The table lists net spin moment per atom, mean nearest-neighbour distance and work function for 10 films that contain vanadium. All values were calculated with PBE in VASP.

\begin{tabular}{lrrrrr}
\hline
crystal & crystal structure & film & net moment per atom (μB) & mean nearest-neighbour distance (Å) & work function (eV) \\
\hline
VO2(100) & – & 9 Å, O at the surface & 0.33 & 1.84 & 5.8 \\
VAlBi(0001) & P3\_112 & 4.8 Å & 0.06 & 2.56 & 3.9 \\
TiVSi4(001) & P2/c & 6.1 Å & 0.15 & 2.45 & 4.3 \\
VNi2Cu3(111) & – & 13 Å, V at the surface & 0.35 & 2.36 & 4.1 \\
V3Mn3S2O10(100) & – & 10 Å, S at the surface & 0.67 & 1.92 & 5.9 \\
VWO4(100) & Cmmm & 13.3 Å & 0.29 & 1.91 & 4.7 \\
VP(10-10) & NiAs type & 8.1 Å & 0.21 & 2.35 & 4.8 \\
VSi2(0001) & P6\_422 & 10.6 Å & 0.20 & 2.48 & 4.1 \\
VF2(001) & rutile & 8.2 Å & 1.00 & 2.04 & 2.6 \\
V2O3(0001) & R-3c & 4.8 Å & 0.80 & 1.84 & 3.2 \\
\hline
\end{tabular}

As a rule, the entries with a larger net spin moment per atom are those with a smaller mean nearest-neighbour distance. VF2(001) and VO2(100) go against this: VF2(001) has the larger net spin moment per atom of the two (1.00 μB against 0.33 μB), yet its mean nearest-neighbour distance is larger, 2.04 Å against 1.84 Å.